Here are 12 crystals of space group P-6m2, with their net spin moment per atom and degree of spin polarisation near the Fermi level as calculated with r2SCAN using GPAW. The structures themselves come from an earlier relaxation with rev-vdW-DF2.

\begin{tabular}{lrr}
\hline
crystal & net moment per atom (μB) & degree of spin polarisation (\%) \\
\hline
VReSe4 & 0.262 & 17 \\
NbFeSe4 & 0.446 & 22 \\
TaCrTe4 & 0.349 & 28 \\
MoPF & 0.062 & 35 \\
TaReSe2S2 & 0.078 & 39 \\
VMoS4 & 0.153 & 48 \\
MoBiF & 0.358 & 53 \\
MoSbF & 0.339 & 55 \\
ReMoS4 & 0.141 & 59 \\
CrMoTe4 & 0.356 & 60 \\
CrWTe4 & 0.356 & 61 \\
VWS4 & 0.157 & 71 \\
\hline
\end{tabular}

Set side by side, the net spin moments per atom and degrees of spin polarisation near the Fermi level in the table do not follow each other in any obvious way. Looking at net spin moment per atom alone, NbFeSe4 leads with 0.446 μB, and MoPF trails with 0.062 μB.